Calculated values of maximum zone-centre phonon frequency without LO shift, formation energy and refractive index for a set of crystals that contain zinc

This table collects 10 crystals that contain zinc. Their maximum zone-centre phonon frequency without LO shift, formation energy and refractive index were calculated with the unnamed code at the r2SCAN level.

```
crystal               max. phonon at Γ, no LO shift (cm⁻¹)  formation energy (eV/atom)  long-wavelength refractive index
ZnSiAsP (I2_12_12_1)                                463.70                      -0.335                             3.191
ZnCd3S4 (I-42m)                                     301.60                      -0.862                             2.347
Zn2GaCuS4 (I-42m)                                   354.07                      -0.862                             2.509
Zn2SeS (Pmn2_1)                                     319.18                      -0.909                             2.418
Mg2Zn2CdO5 (Imm2)                                   609.36                      -2.004                             1.984
SrZn2O3 (Immm)                                      585.60                      -2.060                             2.036
MgZnO2 (R3m)                                        555.06                      -2.233                             1.864
Ca2ZnWO6 (I4/m)                                     859.65                      -2.666                             2.120
ZrZnO3 (R-3)                                        656.08                      -2.776                             2.126
BaZnF4 (Cmc2_1)                                     485.17                      -3.408                             1.552
```

Looking at formation energy and refractive index side by side, most crystals with a higher formation energy also show a higher refractive index. The trend does not hold for Mg2Zn2CdO5 and ZrZnO3. Mg2Zn2CdO5 has a higher formation energy than ZrZnO3 (-2.004 eV/atom and -2.776 eV/atom). Its refractive index of 1.984 is still lower than the 2.126 of ZrZnO3. At the upper end of the refractive index range is ZnSiAsP, with 3.191. At the lower end is BaZnF4, with 1.552.